# Computed minimum direct gap and volume per atom for crystals of space group Pm that contain nitrogen

For 12 crystals of space group Pm that contain nitrogen, the minimum direct gap and volume per atom were calculated with PBE using the unnamed code, and the results are collected below. Unlike the calculated columns, the mean atomic mass comes from the formula.

```
crystal,minimum direct gap (eV),volume per atom (Å³),mean atomic mass (u)
AlGa4In3N8,0.6,13.1,47.6
ZrSn2N4,0.7,17.2,55.0
AlGaIn2N4,0.8,13.4,47.8
Ga3InN4,0.8,12.8,47.5
Si5PbN8,1.6,11.7,32.8
ZrSi2N4,2.3,12.4,29.1
ZrHf2N4,2.4,16.2,72.0
HfSi2N4,2.5,12.4,41.5
ZrSi5N8,2.7,11.7,24.6
HfSi5N8,3.0,11.6,30.8
Si2GeN4,3.6,11.3,26.4
ZnAl6SiN8,3.8,10.6,23.0
```

The largest minimum direct gap in the table belongs to ZnAl6SiN8 (3.8 eV), the smallest minimum direct gap to AlGa4In3N8 (0.6 eV). Across the table, a larger volume per atom generally occurs with a smaller minimum direct gap. ZrHf2N4 runs against this trend: its volume per atom is larger than that of Ga3InN4 (16.2 Å³ against 12.8 Å³), yet its minimum direct gap is larger (2.4 eV against 0.8 eV). HfSi2N4 and Si5PbN8 likewise deviate from the trend. With 12.4 Å³, the volume per atom of HfSi2N4 is larger than the 11.7 Å³ of Si5PbN8, but the minimum direct gap of HfSi2N4 is larger: 2.5 eV against 1.6 eV. Averaged over the 3 crystals that contain indium, the minimum direct gap is 0.7 eV, against 2.5 eV for the rest. For Si5PbN8 and HfSi5N8, the volume per atom is almost the same, 11.7 Å³ and 11.6 Å³, whereas the minimum direct gap is clearly different, 1.6 eV and 3.0 eV.